**Table of mean nearest-neighbour distance and Fermi velocity for crystals that contain nickel**

The table lists the mean nearest-neighbour distance and Fermi velocity of 9 crystals that contain nickel, calculated with PBE in VASP. Unlike the other columns, the mean atomic mass follows directly from the formula.

| crystal | structure | mean atomic mass (u) | mean nearest-neighbour distance (Å) | mean Fermi velocity (×10⁵ m/s) |
|---|---|---|---|---|
| Al2NiPt | Pmmm | 76.9 | 2.5627 | 7.4 |
| FeCo2Ni | Pmm2 | 58.1 | 2.4699 | 3.1 |
| TiNi | P2_1/m | 53.3 | 2.5424 | 2.0 |
| NiRuSiGe | P4mm | 65.1 | 2.5082 | 4.7 |
| In2NiSn | Heusler | 101.8 | 3.0613 | 5.8 |
| Ni2RuSi | Heusler | 61.6 | 2.4930 | 1.7 |
| NiO | rock salt | 37.3 | 2.1065 | 2.9 |
| NiCuSn2 | P-3m1 | 89.9 | 2.6004 | 8.4 |
| Co2NiPt | Cmmm | 92.9 | 2.5574 | 3.1 |

The largest mean nearest-neighbour distance belongs to In2NiSn, the smallest to NiO. The mean atomic mass tends to be higher where the mean nearest-neighbour distance is larger. TiNi runs against this: its mean nearest-neighbour distance is larger than that of Ni2RuSi (2.5424 Å against 2.4930 Å), but its mean atomic mass is lower (53.3 u against 61.6 u).